For 16 crystals that contain oxygen, the maximum atomic spin moments were calculated with PBE, using VASP 6.6.1, and the results are collected in the following table. Unlike the other quantities, the mean atomic mass is not calculated but derived from the chemical formula.

\begin{tabular}{lrrr}
\hline
crystal & structure & mean atomic mass (u) & max. spin moment of an atom (μB) \\
\hline
Fe3O4 & F-43m & 33.1 & 3.89 \\
Ba2SrIrO6 & Fm-3m & 65.0 & 1.50 \\
V2MnCuO7 & C2 & 30.2 & 3.58 \\
LuTiB2O6 & R-3 & 34.0 & 0.88 \\
Mn3IrO & P-4m2 & 74.6 & 3.57 \\
LiMoP2O8 & P3 & 24.4 & 0.89 \\
Cr3MoO8 & Pm & 31.7 & 2.50 \\
SrCa2Ni3O6 & Cmmm & 36.7 & 0.35 \\
MgMn4O8 & F-43m & 28.6 & 2.40 \\
ZnNiO2 & R-3m & 39.0 & 1.54 \\
MnAgO2 & P6\_3/mmc & 48.7 & 3.69 \\
Sc2TiBiO6 & R3 & 44.3 & 0.32 \\
TaV2MoO8 & Cm & 42.2 & 1.74 \\
TiFe2O4 & spinel & 31.9 & 3.56 \\
Li2TiCoO4 & Cm & 23.1 & 2.55 \\
TiV2RuO6 & R3 & 34.7 & 1.72 \\
\hline
\end{tabular}

The maximum atomic spin moment and the mean atomic mass show no discernible correlation here. Within this set, the largest maximum atomic spin moment belongs to Fe3O4 (3.89 μB), while the smallest maximum atomic spin moment is found for Sc2TiBiO6 (0.32 μB).

A calculation of this type says nothing about whether a given crystal can be made, and some of those listed here exist only on paper.